For 11 crystals that contain rubidium, the table gives the volumes per atom as obtained from PBE+U calculations carried out with VASP. No calculation enters the mean atomic mass. It follows from the formula of each crystal.

| crystal | mean atomic mass (u) | volume per atom (Å³) |
|---|---|---|
| Rb5FeO4 (Pmn2_1) | 54.7 | 23.37 |
| Rb2V2Ga2O7 (Imm2) | 40.3 | 21.57 |
| CsRb3Co2O5 (C2/c) | 53.4 | 20.89 |
| Rb2Mn2O3F2 (C2/m) | 40.8 | 19.93 |
| RbCoCu2O3 (Pnma) | 45.6 | 19.52 |
| RbCdCoF5 (Imma) | 44.0 | 17.83 |
| RbKCrF5 (C2/m) | 33.9 | 16.67 |
| RbMnPbF7 (Cmcm) | 48.1 | 16.38 |
| RbNa2MnO3 (Pnma) | 33.5 | 16.03 |
| RbHfMnF7 (Cmcm) | 45.2 | 15.66 |
| Rb2VWO6 (P4/mmm) | 50.2 | 13.09 |

The largest volume per atom in the table belongs to Rb5FeO4 (23.37 Å³), the smallest to Rb2VWO6 (13.09 Å³). No clear trend links the mean atomic mass to the volume per atom among the entries listed.